We calculated the maximum zone-centre phonon frequency without LO shift, density, elastic constant C12 and mean nearest-neighbour distance of 14 crystals that contain silver. The method was PET-OMat-S, and the runs were done in UPET.

| crystal | max. phonon at Γ, no LO shift (cm⁻¹) | density (g/cm³) | C12 (GPa) | mean nearest-neighbour distance (Å) |
|---|---|---|---|---|
| AgSn3 (I4/mmm) | 110.89 | 7.6 | 54.40 | 3.27 |
| HfAg3 (Cu3Au type) | 123.97 | 11.0 | 98.06 | 3.00 |
| MgHfTlAg (F-43m) | 194.00 | 10.2 | 68.11 | 3.01 |
| TiAgRu2 (I-4m2) | 212.87 | 9.9 | 196.66 | 2.74 |
| CuAg2Ir3 (P3m1) | 215.16 | 15.7 | 148.52 | 2.71 |
| Gd2AgGe2 (P4/mbm) | 218.17 | 8.4 | 56.47 | 2.78 |
| AlNiAg2 (F-43m) | 218.72 | 8.3 | 118.77 | 2.70 |
| MgZn2Ag (Heusler) | 226.11 | 6.6 | 72.11 | 2.79 |
| Y2AgGe2 (P4/mbm) | 231.13 | 6.5 | 59.47 | 2.76 |
| HfTiAg (I4mm) | 234.97 | 9.7 | 43.03 | 2.89 |
| Na3Ag3As2 (R-3m) | 241.84 | 4.7 | 17.49 | 2.80 |
| Li2InAg (F-43m) | 330.14 | 5.5 | 35.93 | 2.86 |
| Li3Ag (Fm-3m) | 352.83 | 3.2 | 24.32 | 2.79 |
| LiAg2PS4 (I-42m) | 479.41 | 3.7 | 32.36 | 2.25 |

Now compare the density with the elastic constant C12. Crystals whose density is higher mostly have a higher elastic constant C12 too. This is a tendency, not a strict rule. Not every pair follows this. For HfTiAg, the density is 9.7 g/cm³, above the 6.6 g/cm³ of MgZn2Ag. But the elastic constant C12 of HfTiAg is 43.03 GPa, which is lower than the 72.11 GPa of MgZn2Ag. In the table, TiAgRu2 has the highest elastic constant C12. That value is 196.66 GPa. At the other end sits Na3Ag3As2, with 17.49 GPa.